We have now calculated the minimum direct gaps for 10 crystals that contain aluminium, using G0W0@PBE in VASP, and the results are collected in the table. For the geometry, we relied on structures relaxed earlier with PBEsol. We did not calculate the mean atomic mass. It is simply worked out from the formula.

| crystal | mean atomic mass (u) | minimum direct gap (eV) |
|---|---|---|
| AlGaCO (P6_3mc) | 31.2 | 1.726 |
| GaAl3N4 (P-4m2) | 25.8 | 4.673 |
| KNa2AlF6 (Fm-3m) | 22.6 | 9.402 |
| Al4SbP3 (P-43m) | 40.3 | 1.150 |
| Al3SbAs2 (I-4m2) | 58.8 | 1.958 |
| AlGa3O6 (Cm) | 33.2 | 4.809 |
| Y2ScAlN4 (P-42m) | 38.2 | 1.701 |
| Al3AsP2 (I-4m2) | 36.3 | 2.585 |
| Al2GaP3 (P3m1) | 36.1 | 2.992 |
| AlPO4 (I-4) | 20.3 | 8.959 |

The minimum direct gap ranges from 1.150 eV for Al4SbP3 up to 9.402 eV for KNa2AlF6. As a rough rule here, the higher the mean atomic mass, the smaller the minimum direct gap. Compare Al3SbAs2 with Y2ScAlN4. The mean atomic mass is higher for Al3SbAs2 (58.8 u against 38.2 u), but the minimum direct gap of Al3SbAs2 is larger (1.958 eV against 1.701 eV).